Calculated outward shift of the neighbours and maximum gap near the Fermi level of point defects in crystals that contain oxygen

To get a feel for how such data can be read, we start from a table of 18 point defects in crystals that contain oxygen. Their outward shift of the neighbours and maximum gap near the Fermi level were calculated with r2SCAN+D3(BJ) in the unnamed code.

| crystal | crystal structure | defect | mean outward shift of neighbours (Å) | max. gap near the Fermi level (eV) |
|---|---|---|---|---|
| AgCNO | Cmcm | N-on-C antisite, cell of 32 atoms | −0.6 | 2.34 |
| Cu2O | Pn-3m | O vacancy, cell of 23 atoms | −0.3 | 1.17 |
| HgO | Pnma | O vacancy, cell of 31 atoms | −0.3 | 1.78 |
| AlGaO3 | C2/m | Al-on-Ga antisite, cell of 30 atoms | −0.1 | 4.36 |
| MgZnO2 | P3m1 | Mg-on-Zn antisite, cell of 36 atoms | 0.0 | 2.54 |
| Ba2TiSnO6 | Fm-3m | O vacancy, cell of 29 atoms | 0.0 | 2.04 |
| CaGa2O4 | spinel | Ca vacancy, cell of 27 atoms | 0.0 | 2.34 |
| LaYO3 | R32 | O vacancy (site 1 of 2), cell of 39 atoms | 0.0 | 3.27 |
| Th2SiGeO8 | I-4m2 | Si vacancy, cell of 47 atoms | 0.1 | 3.80 |
| BaY2O4 | spinel | O vacancy, cell of 27 atoms | 0.1 | 2.78 |
| RbBe2BO3F2 | R32 | Be vacancy, cell of 35 atoms | 0.1 | 5.98 |
| SnPbO3 | Cmcm | Pb-on-Sn antisite, cell of 30 atoms | 0.1 | 2.06 |
| Sn2O3 | C2/m | Sn vacancy (3-fold site), cell of 29 atoms | 0.1 | 1.33 |
| Al4SnO8 | C2/m | Al vacancy (4-fold site), cell of 38 atoms | 0.1 | 3.26 |
| Ti3GeO8 | C2/m | Ge vacancy, cell of 47 atoms | 0.2 | 2.33 |
| ScAlGa2O6 | R3 | Al vacancy, cell of 39 atoms | 0.2 | 3.91 |
| Cu3AgO2 | R-3m | Ag-on-Cu antisite, cell of 24 atoms | 0.2 | 0.93 |
| KBi2SbO6 | R3 | Bi vacancy (site 1 of 2), cell of 39 atoms | 0.3 | 1.88 |

If we sort the table by maximum gap near the Fermi level, the Be vacancy in RbBe2BO3F2 comes out on top with 5.98 eV, and the Ag-on-Cu antisite in Cu3AgO2 sits at the bottom with 0.93 eV. For these crystals, the outward shift of the neighbours varies without any clear link to the maximum gap near the Fermi level. It can also help to split the table into groups. The 3 crystals that contain aluminium have a mean maximum gap near the Fermi level of 3.84 eV, while the rest have a mean of 2.44 eV.